The table lists the shear modulus, elastic constant C44, transverse speed of sound and mean nearest-neighbour distance of 14 crystals of space group P3m1, calculated with PET-OMat-S in UPET 0.3.1.

```
crystal     shear modulus (GPa)  C44 (GPa)  transverse speed of sound (km/s)  mean nearest-neighbour distance (Å)
Hf2NbMoN4                 140.9     146.33                              3.58                               2.2448
InSiCN                    106.3      90.86                              4.42                               1.9084
Nb3WMo2C3                 115.5      90.42                              3.49                               2.1556
AlCoNi                     71.2      71.10                              3.24                               2.4874
NiPd2PtSi2                 49.4      61.96                              2.23                               2.4167
SiGe2                      49.4      43.86                              3.42                               2.4345
NiPdBiSb                   27.6      39.09                              1.65                               2.6720
NiCu3Pt                    26.1      31.27                              1.56                               2.4299
CrFeCN                     28.4      22.92                              2.21                               1.8988
LaZnAuSb2                  23.9      20.31                              1.78                               2.8111
InAlSb2                    21.8      18.48                              2.14                               2.7453
In3Sb2P                    20.4      17.30                              1.99                               2.7254
LaZnAuBi2                  16.9      14.53                              1.38                               2.8802
Zn2HgTe2Se                 10.0       3.97                              1.27                               2.6253
```

The highest transverse speed of sound in the table belongs to InSiCN (4.42 km/s). The lowest belongs to Zn2HgTe2Se (1.27 km/s). Transverse speed of sound and shear modulus broadly go together in this set, with a higher transverse speed of sound usually matched by a higher shear modulus. The tendency does not hold for InAlSb2 and NiPdBiSb. Although InAlSb2 has a higher transverse speed of sound (2.14 km/s, against 1.65 km/s for NiPdBiSb), its shear modulus of 21.8 GPa is lower than the 27.6 GPa of NiPdBiSb. The 3 crystals that contain zinc have a mean transverse speed of sound of 1.48 km/s, compared with 2.72 km/s for the rest.